### Exercise: comparing formation energy, mean nearest-neighbour distance and elastic constant C44 across crystals that contain nickel

Let us work through a set of 15 crystals that contain nickel. Their formation energy, mean nearest-neighbour distance and elastic constant C44 were calculated with UPET at the PET-OMat-S level and are listed below.

| crystal | structure | formation energy (eV/atom) | mean nearest-neighbour distance (Å) | C44 (GPa) |
|---|---|---|---|---|
| CeNi2SiGe | I4mm | -0.733 | 2.4866 | 51 |
| NiAg2Au4Pt | P4/mmm | 0.027 | 2.7855 | 59 |
| Co3Ni3Pt | R3m | 0.038 | 2.4886 | 77 |
| CaCoNiSi2 | I-4m2 | -0.615 | 2.4461 | 78 |
| Ni2Pd | P6_3/mmc | 0.157 | 2.4470 | 12 |
| Ni2Mo | I4/mmm | 0.000 | 2.5263 | 114 |
| Ni5B | I4/mmm | 0.059 | 2.0743 | 45 |
| TiAl3Ni4 | Im-3m | -0.573 | 2.5284 | 92 |
| MnInNiIr | F-43m | -0.101 | 2.6896 | 81 |
| InCoNi | P3m1 | 0.124 | 2.5693 | 22 |
| FeNiAu2 | P4/mmm | 0.129 | 2.7114 | 76 |
| CoNi6Pd | P4/mmm | 0.012 | 2.4810 | 119 |
| NiW3 | Fm-3m | 0.262 | 2.6931 | 139 |
| CoNiCuRu | F-43m | 0.283 | 2.5010 | 109 |
| CoNiPt | I4mm | -0.056 | 2.5232 | 124 |

There is no obvious tendency linking mean nearest-neighbour distance and elastic constant C44 among these crystals. The mean nearest-neighbour distance alone does not settle the elastic constant C44. For CaCoNiSi2 and Ni2Pd, the mean nearest-neighbour distance is 2.4461 Å and 2.4470 Å, nearly equal, but the elastic constant C44 is 78 GPa and 12 GPa. Of all the crystals listed, NiW3 has the highest elastic constant C44, 139 GPa, while Ni2Pd has the lowest, 12 GPa.